### Band gap, density and mean nearest-neighbour distance of crystals with the spinel structure: calculated values

Calculations with r2SCAN in GPAW 26.7.0 gave the band gap, density and mean nearest-neighbour distance shown below for 12 crystals with the spinel structure. The column for mean atomic mass follows directly from each formula and involves no calculation of the crystal.

| crystal | band gap (eV) | mean atomic mass (u) | density (g/cm³) | mean nearest-neighbour distance (Å) |
|---|---|---|---|---|
| ZnAl2S4 | 2.89 | 35 | 3.3 | 2.35 |
| MgTi2O4 | 0.00 | 26 | 4.0 | 1.98 |
| CaAl2S4 | 2.88 | 32 | 2.5 | 2.49 |
| Ti2CuS4 | 0.00 | 41 | 3.8 | 2.30 |
| V2MnO4 | 0.00 | 32 | 4.8 | 2.02 |
| MnAl2O4 | 3.09 | 25 | 4.1 | 1.94 |
| MnGa2O4 | 1.55 | 37 | 5.6 | 2.01 |
| ZnIn2Se4 | 0.77 | 87 | 5.8 | 2.57 |
| In2CdS4 | 1.77 | 67 | 4.8 | 2.57 |
| CaCo2S4 | 1.26 | 41 | 3.7 | 2.36 |
| MgAl2S4 | 2.98 | 30 | 2.6 | 2.42 |
| ZnIn2S4 | 1.88 | 60 | 4.7 | 2.44 |

The mean nearest-neighbour distance of MgAl2S4, 2.42 Å, is close to that of ZnIn2S4, 2.44 Å. Their mean atomic masses differ clearly: 30 u against 60 u. The mean nearest-neighbour distance and the mean atomic mass tend to rise together. Where the mean nearest-neighbour distance is larger, the mean atomic mass is mostly higher. The tendency does not hold for CaAl2S4 and Ti2CuS4. Although CaAl2S4 has the larger mean nearest-neighbour distance, 2.49 Å against 2.30 Å, its mean atomic mass of 32 u is lower than the 41 u of Ti2CuS4. The comparison of MgAl2S4 with MnGa2O4 gives another exception. The values of mean nearest-neighbour distance are 2.42 Å for MgAl2S4 and 2.01 Å for MnGa2O4, and those of mean atomic mass are 30 u and 37 u. The mean nearest-neighbour distance of MgAl2S4 is thus larger, while its mean atomic mass is lower.